Calculations with SevenNet-l3i5, carried out in SevenNet, gave the mean nearest-neighbour distance and density of 10 crystals of space group I-4 that contain sulfur shown in the table.

| crystal | mean nearest-neighbour distance (Å) | density (g/cm³) |
|---|---|---|
| BeSO4 | 1.50 | 2.337 |
| LiZnPS4 | 2.16 | 2.500 |
| ZnAl2S4 | 2.29 | 2.752 |
| ZnSO4 | 1.57 | 2.804 |
| ZnIn2S4 | 2.41 | 4.015 |
| AlInCu2S4 | 2.32 | 4.093 |
| AlGaAg2S4 | 2.36 | 4.167 |
| ZnAg2SiS4 | 2.29 | 4.247 |
| ZnCuAgSnS4 | 2.38 | 4.573 |
| ZrHf2TiS8 | 2.47 | 5.076 |

- Among these crystals, the mean nearest-neighbour distance reached its maximum of 2.47 Å for ZrHf2TiS8 and its minimum of 1.50 Å for BeSO4.
- In most cases, a larger mean nearest-neighbour distance was accompanied by a higher density.
- The trend was broken by ZnIn2S4 and ZnAg2SiS4: although the mean nearest-neighbour distance was larger for ZnIn2S4 (2.41 Å) than for ZnAg2SiS4 (2.29 Å), the density of ZnIn2S4 was lower, at 4.015 g/cm³ against 4.247 g/cm³.
- For ZnAl2S4 and AlInCu2S4, the mean nearest-neighbour distance was almost equal, 2.29 Å versus 2.32 Å, while the density was 2.752 g/cm³ for ZnAl2S4 and 4.093 g/cm³ for AlInCu2S4.

The calculations say nothing about whether each of these crystals can be prepared. Some have only been proposed in theory.